We calculate band gaps for 10 crystals of space group Cm that contain nitrogen with PBEsol+D3, running GPAW 26.7.0, and list the results below. The structures come from an earlier relaxation with PBEsol, a different method from the one used here. The mean atomic mass follows from the formula of each crystal and is no output of the calculations.

```
crystal	mean atomic mass (u)	band gap (eV)
AlGa5PN5	39.72	0.0
AlIn5N6	57.09	0.2
AlGa5P3N3	42.55	0.2
AlGa5P5N	45.37	0.2
Al2GaIn3N6	46.02	1.1
Al2GaInN4	36.82	1.7
AlGa5N6	38.30	2.3
Al7InN8	25.98	2.6
Al2GaN3	27.62	3.4
Al7GaN8	23.17	3.8
```

Al7GaN8 has the largest band gap in the table, at 3.8 eV, and AlGa5PN5 the smallest, at 0.0 eV. The table shows the band gap mostly running against the mean atomic mass: higher mean atomic mass, smaller band gap. Not every pair follows the pattern. For Al2GaIn3N6 and AlGa5PN5, the mean atomic masses are 46.02 u and 39.72 u, so Al2GaIn3N6 has the higher mean atomic mass, yet the band gaps are 1.1 eV and 0.0 eV, and the band gap of Al2GaIn3N6 is the larger one. The 3 crystals that contain phosphorus have a mean band gap of 0.1 eV. The others average 2.2 eV.

Some of these crystals exist only on paper, and calculations like these do not show which of them can be made.